# The Fermi velocity, volume per atom and density of crystals of two elements as calculated

The table below lists the Fermi velocity, volume per atom and density of 10 crystals of two elements, as I calculated them with PBEsol in Quantum ESPRESSO.

| crystal | structure | mean Fermi velocity (×10⁵ m/s) | volume per atom (Å³) | density (g/cm³) |
|---|---|---|---|---|
| IrRu3 | R-3m | 6.313 | 13.5 | 15.2 |
| ScTe | rock salt | 5.879 | 24.4 | 5.9 |
| CrAs | NiAs type | 3.835 | 15.4 | 6.8 |
| HfB | rock salt | 6.865 | 13.8 | 11.4 |
| LiAu | CsCl type | 11.101 | 14.3 | 11.9 |
| LiPb | Fd-3m | 6.332 | 24.6 | 7.2 |
| CoBr3 | ReO3 type | 2.257 | 28.8 | 4.3 |
| InSn | C2/m | 13.182 | 25.8 | 7.5 |
| ZnAg | Fd-3m | 14.265 | 15.4 | 9.4 |
| NbCu | WC type | 5.089 | 14.7 | 8.8 |

The density and the volume per atom tend to move in opposite directions, with some exceptions. I note InSn and ScTe as one departure from the rule. The density of InSn (7.5 g/cm³) is higher than that of ScTe (5.9 g/cm³), and still its volume per atom, 25.8 Å³, is larger than 24.4 Å³. Because the atoms of InSn weigh 116.8 u on average and those of ScTe weigh 86.3 u, InSn ends up denser, even with more volume per atom. The density of IrRu3, 15.2 g/cm³, is the highest in the table, and that of CoBr3, 4.3 g/cm³, is the lowest.